## Table of density, volume per atom and isotopically pure lattice thermal conductivity at 300 K for crystals that contain sulfur

Here 8 crystals that contain sulfur are compared by their density, volume per atom and isotopically pure lattice thermal conductivity at 300 K, each value calculated with PBEsol as implemented in the unnamed plane-wave code.

```
crystal               density (g/cm³)  volume per atom (Å³)  lattice thermal conductivity at 300 K, single isotopes (W/(m K))
HfS2 (Fd-3m)                     6.05                22.182                                                               4.8
AlAgSeS (I2_12_12_1)             4.59                22.259                                                               0.8
Cd4Te2SeS (P3m1)                 5.62                30.133                                                               3.3
Cu2ZnSnS4 (P-42c)                4.70                19.411                                                              12.3
SnS2 (Fd-3m)                     4.37                23.153                                                               6.3
MgZnS2 (Pmc2_1)                  3.06                20.871                                                              13.3
CuPS (Pnma)                      4.14                16.926                                                              11.2
Pb3SeS2 (P-3m1)                  7.96                26.580                                                               1.5
```

The isotopically pure lattice thermal conductivity at 300 K ranges from 0.8 W/(m K) for AlAgSeS up to 13.3 W/(m K) for MgZnS2. If the rows are compared pairwise, the one with the larger volume per atom usually has the lower isotopically pure lattice thermal conductivity at 300 K.

Compare Cd4Te2SeS with AlAgSeS. With 30.133 Å³ against 22.259 Å³, Cd4Te2SeS has the larger volume per atom, and still its isotopically pure lattice thermal conductivity at 300 K is higher: 3.3 W/(m K) against 0.8 W/(m K). Among the crystals, 3 contain selenium. Their mean isotopically pure lattice thermal conductivity at 300 K is 1.9 W/(m K), while that of the others is 9.6 W/(m K).